# Computed density of states near the Fermi level and defect formation energy of gold vacancies

This entry records density of states near the Fermi level and defect formation energy of 10 gold vacancies. The values were calculated with r2SCAN, using VASP 6.6.1.

| crystal | crystal structure | defect | DOS within 0.4 eV of the Fermi level (states/eV per atom) | defect formation energy (eV) |
|---|---|---|---|---|
| MnAuSn | half-Heusler | Au vacancy, cell of 23 atoms | 0.3 | 1.9 |
| YAuSn | P6_3mc | Au vacancy, cell of 35 atoms | 0.2 | 1.6 |
| SrGa2Au2 | P4/nmm | Au vacancy (4-fold site), cell of 29 atoms | 0.4 | 1.1 |
| Ba3Zn2Au2P4 | P-3m1 | Au vacancy, cell of 32 atoms | 0.1 | 0.8 |
| BaAu5 | P6/mmm | Au vacancy (6-fold site), cell of 35 atoms | 0.4 | 0.6 |
| CuAu5Sn6 | R-3 | Au vacancy (site 3 of 3), cell of 23 atoms | 0.3 | 0.6 |
| HfAu2 | I4/mmm | Au vacancy, cell of 26 atoms | 0.5 | 0.5 |
| NaAu2 | cubic Laves | Au vacancy, cell of 23 atoms | 0.3 | 0.4 |
| K2AuBr4 | P4/mmm | Au vacancy, cell of 27 atoms | 0.2 | 0.4 |
| Cu5AuSn2 | Amm2 | Au vacancy, cell of 31 atoms | 0.3 | 0.4 |

No clear relation between density of states near the Fermi level and defect formation energy was found in this table. The 4 crystals that contain tin had a mean defect formation energy of 1.1 eV, the others one of 0.6 eV.

The energies listed are for neutral defects, where atoms were exchanged with the pure elements.